Below are elastic constant C44 and estimated Vickers hardness for 16 crystals that contain aluminium. The values were computed with PET-OMat-S, using UPET.

\begin{tabular}{lrrr}
\hline
crystal & structure & C44 (GPa) & estimated Vickers hardness (GPa) \\
\hline
GaAlN2 & P3m1 & 101 & 17.74 \\
Al2Ga2InN5 & R3m & 80 & 14.41 \\
AlIn5N6 & P31m & 56 & 9.53 \\
Al7As3P4 & R3m & 38 & 6.53 \\
Al7As5P2 & R3m & 36 & 6.25 \\
GaAlAs2 & P-4m2 & 50 & 5.98 \\
Al3Ga4As7 & R3m & 35 & 5.91 \\
AlGa4As5 & I-4 & 49 & 5.91 \\
AlGa5As6 & P3m1 & 35 & 5.88 \\
Al4SbAsP2 & R3m & 32 & 5.46 \\
AlGaSbAs & P3m1 & 26 & 4.81 \\
AlGa4Sb3P2 & R3m & 29 & 4.74 \\
AlInSbAs & P3m1 & 22 & 3.91 \\
Al4In4Sb5As3 & P3m1 & 20 & 3.40 \\
Al2GaIn3Sb6 & P3m1 & 19 & 3.20 \\
AlIn2Sb3 & P3m1 & 17 & 2.89 \\
\hline
\end{tabular}

In most cases, the higher the elastic constant C44, the higher the estimated Vickers hardness. The tendency does not hold for GaAlAs2 and Al7As3P4. Although the elastic constant C44 of GaAlAs2 (50 GPa) is higher than that of Al7As3P4 (38 GPa), its estimated Vickers hardness (5.98 GPa) is lower than that of Al7As3P4 (6.53 GPa).

The 3 crystals that contain nitrogen have a mean elastic constant C44 of 79 GPa, the others one of 31 GPa. The elastic constant C44 of GaAlN2, 101 GPa, is the highest in the table. That of AlIn2Sb3, 17 GPa, is the lowest.